Computed shear modulus, mean nearest-neighbour distance, longitudinal speed of sound and Poisson's ratio for crystals of four elements

The table below lists the shear modulus, mean nearest-neighbour distance, longitudinal speed of sound and Poisson's ratio of 14 crystals of four elements, all calculated with MACE-MPA-0 in MACE.

```
crystal	shear modulus (GPa)	mean nearest-neighbour distance (Å)	longitudinal speed of sound (km/s)	Poisson's ratio
Sc3HfAl2Ga2 (C2/m)	53.3	2.96	5.258	0.2364
Y2Fe3CoB4 (C222)	89.5	2.18	6.588	0.2416
Mg6ZnCdS8 (P-1)	40.1	2.60	6.106	0.2617
Cs3RbPb4Br12 (Pm)	5.4	3.15	1.992	0.2976
Al2GaSbP2 (P3m1)	34.4	2.42	5.741	0.2987
AlIn2Sb2P (I-4m2)	22.4	2.65	4.114	0.3097
Ni6Sn2BiSb (Pmm2)	46.0	2.52	4.323	0.3217
ZrHfNbN3 (Imm2)	98.7	2.24	6.472	0.3373
AlNiCuAg (P4mm)	40.1	2.54	4.614	0.3425
NaTiTa2O6 (Fm-3m)	63.2	2.16	6.342	0.3534
MgCd2HgS4 (P1)	14.8	2.52	3.856	0.3649
Mg3AlGaO6 (R3m)	42.2	1.96	7.574	0.3695
Zr2HfSiO8 (C222)	50.3	1.94	6.676	0.3700
Al3InSb3N (R3m)	16.9	2.27	4.225	0.3776
```

On the whole, longitudinal speed of sound and mean nearest-neighbour distance pull in opposite directions here: where the longitudinal speed of sound is higher, the mean nearest-neighbour distance is usually smaller. Exceptions exist. For Mg6ZnCdS8, the longitudinal speed of sound is 6.106 km/s and the mean nearest-neighbour distance 2.60 Å, for Al3InSb3N they are 4.225 km/s and 2.27 Å, so the longitudinal speed of sound of Mg6ZnCdS8 is higher while its mean nearest-neighbour distance is larger. The table spans mean nearest-neighbour distance values from 1.94 Å for Zr2HfSiO8 up to 3.15 Å for Cs3RbPb4Br12.